The table lists the band gap, transverse speed of sound and volume per atom of 8 crystals of space group Cm. All values were calculated with GFN1-xTB in tblite.

```
crystal    band gap (eV)  transverse speed of sound (km/s)  volume per atom (Å³)
B4P3N               1.22                             6.805                10.433
B6AsP5              1.94                             6.315                12.149
Si3PbC4             2.53                             4.343                12.543
TaSi4C5             0.00                             4.145                11.801
Si5GeSnC3           0.00                             3.644                15.558
Si9Ge5              0.35                             3.603                22.810
Si8Ge3Sn            0.17                             3.264                23.246
Si3Ge3SnC           0.00                             3.019                20.309
```

- Of all crystals here, B4P3N has the highest transverse speed of sound, with 6.805 km/s. At the other end is Si3Ge3SnC, with 3.019 km/s.
- The transverse speed of sound and the volume per atom tend to move in opposite directions. A higher transverse speed of sound usually goes with a smaller volume per atom.
- B6AsP5 and TaSi4C5 go against this trend. B6AsP5 has the higher transverse speed of sound of the two, 6.315 km/s against 4.145 km/s. Yet its volume per atom is larger: 12.149 Å³ against 11.801 Å³.
- Among these crystals, 4 contain germanium. Their mean transverse speed of sound is 3.383 km/s. For the rest it is 5.402 km/s.
- Compare Si5GeSnC3 and Si9Ge5. Their transverse speed of sound is almost equal, at 3.644 km/s and 3.603 km/s. Their volume per atom differs, at 15.558 Å³ and 22.810 Å³.